# Volume per atom and minimum direct gap of crystals of two elements

Here you find 9 crystals of two elements with their volume per atom and minimum direct gap, all calculated with PBE+D2 using ABINIT 10.8.3.

```
crystal,structure,volume per atom (Å³),minimum direct gap (eV)
MgO,rock salt,9.25,4.9
GaN,rock salt,9.58,2.6
BeS,wurtzite,14.27,5.1
Li2S,antifluorite,15.45,4.3
BeSe,wurtzite,17.07,4.0
CaS,rock salt,22.89,3.2
ZrCl4,P2/c,28.23,3.6
InSe,P6_3/mmc,28.45,0.7
Rb2Se,antifluorite,42.37,2.2
```

A larger minimum direct gap tends to come with a smaller volume per atom here, although the pattern is not strict. Among the exceptions I count BeSe and GaN. Here the crystal with the larger minimum direct gap, BeSe (4.0 eV against 2.6 eV), has the larger volume per atom (17.07 Å³ against 9.58 Å³).